Collected here are 8 crystals of four elements together with their minimum direct gaps, as calculated in VASP with HSE06. The calculations use crystal structures that had already been relaxed with another method, r2SCAN. The mean atomic mass needs no calculation of the crystal, since it follows from the formula alone.

```
crystal            mean atomic mass (u)  minimum direct gap (eV)
Sn3TeSeS (P3m1)                    99.1                      0.4
SnBiPS6 (R3)                       61.2                      1.6
Rb2Mg2SbP (P4mm)                   62.0                      1.8
Mg2ZnCdTe4 (P3m1)                  92.1                      2.0
B5Sb2AsP2 (R3m)                    43.4                      2.1
MgZn2CdO4 (Amm2)                   41.4                      2.3
Sr2TiSnO6 (Fm-3m)                  43.8                      4.8
La2ScAlO6 (I4/m)                   44.6                      4.9
```

Among these crystals, Sn3TeSeS has the smallest minimum direct gap, 0.4 eV, and La2ScAlO6 the largest, 4.9 eV. Crystals with a higher mean atomic mass tend to have a smaller minimum direct gap.

Not every pair fits, however. Compared with SnBiPS6, Mg2ZnCdTe4 has the higher mean atomic mass, 92.1 u against 61.2 u, and still its minimum direct gap of 2.0 eV is larger than the 1.6 eV of SnBiPS6. A mean minimum direct gap of 4.0 eV belongs to the 3 crystals that contain oxygen, and one of 1.6 eV to all the others.